## Crystals of space group P4_2/mmc: mean nearest-neighbour distances

The table below covers 9 crystals of space group P4_2/mmc. The mean nearest-neighbour distances in it were calculated with SevenNet-l3i5, using SevenNet. The mean atomic mass is set by the formula alone, and the calculations don't enter into it.

```
crystal     mean nearest-neighbour distance (Å)  mean atomic mass (u)
CoRu2Sn                                   2.635                 94.95
BaSrHfTiO6                                2.185                 54.73
HoPtBi                                    2.958                189.66
TiH                                       1.865                 24.44
ZrH                                       2.053                 46.12
ScCoTe                                    2.678                 77.16
BaSrZrHfO6                                2.265                 59.07
CuO                                       1.955                 39.77
PtS                                       2.338                113.57
```

For mean nearest-neighbour distance, the two ends are HoPtBi at 2.958 Å and TiH at 1.865 Å. Now compare mean atomic mass with mean nearest-neighbour distance: crystals with a higher mean atomic mass mostly have a larger mean nearest-neighbour distance too. Against the trend, PtS has a higher mean atomic mass than ScCoTe, 113.57 u against 77.16 u, and a mean nearest-neighbour distance that is smaller, 2.338 Å against 2.678 Å.